# Crystals of four elements compared by volume per atom and minimum direct gap

The volume per atom and minimum direct gap of 9 crystals of four elements were calculated with GPAW 26.7.0 at the PBEsol level and are collected in the table.

```
crystal      structure  volume per atom (Å³)  minimum direct gap (eV)
MgZnGe2O6           R3                  9.89                      3.0
Ba3Ti2PbO9        Cmmm                 13.57                      2.0
B3SbAsP           Imm2                 14.16                      0.5
BaZnPF          P4/nmm                 19.81                      0.4
NaInBrCl          P4mm                 25.40                      2.4
Al2In3SbAs4         Cm                 27.07                      0.3
AuSbSeS            R3m                 28.05                      1.4
NaBiPI             R3m                 28.69                      1.4
RbK2BiBr6        Fm-3m                 42.95                      3.3
```

In this table there is no clear relation between volume per atom and minimum direct gap. The 3 crystals that contain antimony have a mean minimum direct gap of 0.7 eV, against 2.1 eV for the rest.